# Crystals of two elements: density, mean nearest-neighbour distance and minimum direct gap

The following table gathers 7 crystals of two elements. For each of them, the density, mean nearest-neighbour distance and minimum direct gap were obtained by calculation with r2SCAN+SOC in the unnamed plane-wave code.

| crystal | density (g/cm³) | mean nearest-neighbour distance (Å) | minimum direct gap (eV) |
|---|---|---|---|
| WO3 (ReO3 type) | 7.0 | 1.897 | 1.8 |
| SbF3 (Fm-3m) | 6.7 | 2.436 | 4.0 |
| LaF3 (Fm-3m) | 6.6 | 2.519 | 5.9 |
| GeC (zinc blende) | 5.9 | 1.978 | 3.7 |
| SiO2 (Pbca) | 4.1 | 1.754 | 6.9 |
| Al2O3 (R3m) | 3.8 | 1.864 | 5.1 |
| SiO2 (P4_12_12) | 2.3 | 1.612 | 6.3 |

- Of all the crystals in the table, WO3 has the highest density, 7.0 g/cm³, and SiO2 (P4_12_12) the lowest, 2.3 g/cm³.
- A higher density mostly goes together with a larger mean nearest-neighbour distance in this table, although some crystals depart from this.
- The tendency does not hold for WO3 and LaF3. Here the crystal with the higher density, WO3 (7.0 g/cm³ against 6.6 g/cm³), has the smaller mean nearest-neighbour distance: 1.897 Å against 2.519 Å.